The table below lists the maximum zone-centre phonon frequency without LO shift, elastic constant C11, mean nearest-neighbour distance and elastic constant C12 of 9 crystals that contain lanthanum, all calculated with PBEsol in VASP.

```
crystal,"max. phonon at Γ, no LO shift (cm⁻¹)",C11 (GPa),mean nearest-neighbour distance (Å),C12 (GPa)
La2Bi (I4/mmm),118,82,3.32,35
LaHg3 (Cu3Au type),101,72,3.31,54
LaAgSb2 (P4/nmm),160,121,3.00,57
KLaS2 (R-3m),238,85,2.97,26
LaPtSb (P-6m2),190,181,2.86,136
LaRu2 (cubic Laves),239,157,2.84,164
LaSc2S4Cl (P4/mmm),338,96,2.53,63
BaLaAlO4 (I4mm),597,236,2.12,102
La2TiPbO6 (R-3),641,218,2.10,109
```

Among these crystals, La2Bi has the largest mean nearest-neighbour distance, at 3.32 Å, while La2TiPbO6 has the smallest, at 2.10 Å. Crystals with a higher maximum zone-centre phonon frequency without LO shift tend to have a smaller mean nearest-neighbour distance. Among the departures from this tendency is La2Bi. Its maximum zone-centre phonon frequency without LO shift of 118 cm⁻¹ exceeds the 101 cm⁻¹ of LaHg3, whereas its mean nearest-neighbour distance (3.32 Å) is larger than the 3.31 Å found for LaHg3.